The table covers 11 crystals of space group P6_3/mmc. Its columns give the density and volume per atom, as calculated with SevenNet-0 in SevenNet 0.13.0. The mean atomic mass comes from the formula alone, not from the calculations.

| crystal | density (g/cm³) | volume per atom (Å³) | mean atomic mass (u) |
|---|---|---|---|
| NiRe3 | 18.407 | 13.923 | 154.3 |
| TaGe | 9.347 | 22.526 | 126.8 |
| NiPd3 | 10.906 | 14.387 | 94.5 |
| GaAuO2 | 9.867 | 12.567 | 74.7 |
| Co3Ru | 10.050 | 11.478 | 69.5 |
| MnNiGe | 8.191 | 12.586 | 62.1 |
| ScZn3 | 5.955 | 16.808 | 60.3 |
| Na2Te | 3.394 | 28.305 | 57.9 |
| Ti2InN | 6.396 | 14.575 | 56.1 |
| K3P | 1.726 | 35.672 | 37.1 |
| SiO2 | 1.924 | 17.286 | 20.0 |

The volume per atom ranges from 11.478 Å³ for Co3Ru to 35.672 Å³ for K3P. The table shows a tendency. The larger the volume per atom, the lower the density, in most cases.

Compare NiRe3 and GaAuO2. The volume per atom is 13.923 Å³ for NiRe3 and 12.567 Å³ for GaAuO2. The density is 18.407 g/cm³ for NiRe3 and 9.867 g/cm³ for GaAuO2. So NiRe3 has the larger volume per atom but the higher density. Although its atoms take up more room, NiRe3 is denser than GaAuO2. Its atoms are heavier on average, at 154.3 u against 74.7 u. Since density is mean atomic mass over volume per atom, this explains the difference.